The table lists the maximum atomic spin moment and effective electron mass of 8 crystals that contain nickel, calculated with PBE in VASP 6.6.1.

```
crystal     structure  max. spin moment of an atom (μB)  electron mass (mₑ)
Cs2CoNiCl6      P-3m1                             2.505               6.589
LiInNi2F8        I422                             1.696               5.138
Ni3SO6             R3                             1.590               3.598
NiF2         P4_2/mnm                             1.631               2.166
CaNiO2           R-3m                             1.521               1.398
MgNiO2          Fd-3m                             1.554               1.246
NiO              R-3m                             1.350               0.943
NiSnO3            R-3                             1.560               0.243
```

In most cases, a larger maximum atomic spin moment goes with a larger effective electron mass. The tendency does not hold for NiSnO3 and CaNiO2. Although NiSnO3 has the larger maximum atomic spin moment, 1.560 μB compared with 1.521 μB, its effective electron mass of 0.243 mₑ is smaller than the 1.398 mₑ of CaNiO2. The 5 crystals that contain oxygen have a mean effective electron mass of 1.486 mₑ, the others one of 4.631 mₑ.